### Calculated formation energy, density and volume per atom of crystals that contain tungsten

Calculations with RPBE, performed in the unnamed code, provide the formation energy, density and volume per atom of the 7 crystals that contain tungsten gathered in the following table. Note that the mean atomic mass is determined by the composition, not by the calculations.

```
crystal,structure,formation energy (eV/atom),mean atomic mass (u),density (g/cm³),volume per atom (Å³)
MnZnW,Ama2,0.2200,101.39,12.422,13.553
NbW2Mo,Pmmm,-0.0751,139.13,13.856,16.674
TiWBC,R3m,-0.4587,63.63,9.714,10.877
TiWPC,R3m,-0.5097,68.67,8.754,13.027
TiWCN,R3m,-0.5860,64.43,10.368,10.319
TiWCO,R3m,-0.9885,64.93,9.798,11.004
WSiO4,Cmmm,-1.9399,45.99,7.828,9.755
```

In most cases, a crystal with a larger volume per atom than another also has a higher mean atomic mass. An example of an exception is provided by TiWBC and TiWCN. The volume per atom is larger for TiWBC (10.877 Å³) than for TiWCN (10.319 Å³), but the mean atomic mass is lower for TiWBC, at 63.63 u against 64.43 u.

Averaged over the 4 crystals that contain titanium, the volume per atom is 11.307 Å³, while the remaining crystals average 13.327 Å³. The largest volume per atom in the table belongs to NbW2Mo (16.674 Å³), and the smallest to WSiO4 (9.755 Å³).